# Computed formation energy, mean nearest-neighbour distance and band gap of crystals that contain sulfur

The values in the table were obtained from PBE calculations in the unnamed plane-wave code and cover the formation energy, mean nearest-neighbour distance and band gap of 10 crystals that contain sulfur. The mean atomic mass was taken from the chemical formula and was not calculated.

```json
[
  {"crystal": "ZrP2S6", "structure": "P4_2/m", "formation energy (eV/atom)": -0.6857, "mean nearest-neighbour distance (Å)": 2.098, "band gap (eV)": 1.54, "mean atomic mass (u)": 38},
  {"crystal": "MgZn2S3", "structure": "Pmm2", "formation energy (eV/atom)": -1.0152, "mean nearest-neighbour distance (Å)": 2.377, "band gap (eV)": 2.33, "mean atomic mass (u)": 42},
  {"crystal": "LaCuSO", "structure": "P4/nmm", "formation energy (eV/atom)": -2.0442, "mean nearest-neighbour distance (Å)": 2.394, "band gap (eV)": 1.66, "mean atomic mass (u)": 63},
  {"crystal": "Al4SbPS3", "structure": "P-6m2", "formation energy (eV/atom)": -0.3407, "mean nearest-neighbour distance (Å)": 2.457, "band gap (eV)": 0.00, "mean atomic mass (u)": 40},
  {"crystal": "GeAs2Te2S2", "structure": "Imm2", "formation energy (eV/atom)": 0.0311, "mean nearest-neighbour distance (Å)": 2.478, "band gap (eV)": 0.00, "mean atomic mass (u)": 77},
  {"crystal": "Zn3CdTe2S2", "structure": "Cmm2", "formation energy (eV/atom)": -0.5550, "mean nearest-neighbour distance (Å)": 2.496, "band gap (eV)": 0.66, "mean atomic mass (u)": 78},
  {"crystal": "Sc2GeTe2S2", "structure": "Imm2", "formation energy (eV/atom)": -0.9772, "mean nearest-neighbour distance (Å)": 2.562, "band gap (eV)": 0.29, "mean atomic mass (u)": 69},
  {"crystal": "ZrHf2SnS8", "structure": "R3m", "formation energy (eV/atom)": -0.9721, "mean nearest-neighbour distance (Å)": 2.620, "band gap (eV)": 0.00, "mean atomic mass (u)": 69},
  {"crystal": "Tl3AsSeS2", "structure": "Cm", "formation energy (eV/atom)": -0.3185, "mean nearest-neighbour distance (Å)": 2.629, "band gap (eV)": 1.14, "mean atomic mass (u)": 119},
  {"crystal": "Hg3TeS2", "structure": "I-4m2", "formation energy (eV/atom)": -0.1327, "mean nearest-neighbour distance (Å)": 2.658, "band gap (eV)": 0.00, "mean atomic mass (u)": 132}
]
```

The largest mean nearest-neighbour distance in the table was found for Hg3TeS2 (2.658 Å), the smallest mean nearest-neighbour distance for ZrP2S6 (2.098 Å). A larger mean nearest-neighbour distance tended to go with a higher mean atomic mass in this set. Against this tendency, ZrHf2SnS8 had a larger mean nearest-neighbour distance than Zn3CdTe2S2 (2.620 Å against 2.496 Å) but a mean atomic mass that was lower (69 u against 78 u). For ZrHf2SnS8 and Tl3AsSeS2, the mean nearest-neighbour distance was almost the same (2.620 Å and 2.629 Å), while the mean atomic mass was clearly different (69 u and 119 u).

The results did not tell us which of these crystals can actually be made, and some of them have so far existed only on paper.